**Calculated volume per atom and maximum zone-centre phonon frequency without LO shift of crystals of space group Cm**

We start with 10 crystals of space group Cm. Their volume per atom and maximum zone-centre phonon frequency without LO shift were calculated with MACE-MPA-0 in MACE, and the table shows the results.

```
crystal      volume per atom (Å³)  max. phonon at Γ, no LO shift (cm⁻¹)
Cr7MoN8                      8.49                                533.17
VW2Si5Ge                    13.53                                385.56
Ru8Si7Ge                    13.98                                382.53
Ga5InAs2N4                  15.83                                469.37
InBSb2                      22.59                                480.89
Zn2InAgSe4                  26.32                                215.84
Hg4Se3S                     30.07                                214.83
Na2MnSnTe4                  30.26                                167.88
Ge2Sb2Te4Se                 31.56                                156.12
MnHg5Te4Se2                 34.04                                185.19
```

The maximum zone-centre phonon frequency without LO shift runs against the volume per atom here. In most pairs of crystals, the one with the larger volume per atom has the lower maximum zone-centre phonon frequency without LO shift. Look at InBSb2 and VW2Si5Ge to see that the rule is not strict: InBSb2 has a larger volume per atom (22.59 Å³ against 13.53 Å³), but a higher maximum zone-centre phonon frequency without LO shift (480.89 cm⁻¹ against 385.56 cm⁻¹). Of all the crystals in the table, MnHg5Te4Se2 has the largest volume per atom, at 34.04 Å³, and Cr7MoN8 the smallest volume per atom, at 8.49 Å³. The mean volume per atom is 31.95 Å³ for the 3 crystals that contain tellurium and 18.69 Å³ for all other crystals in the table.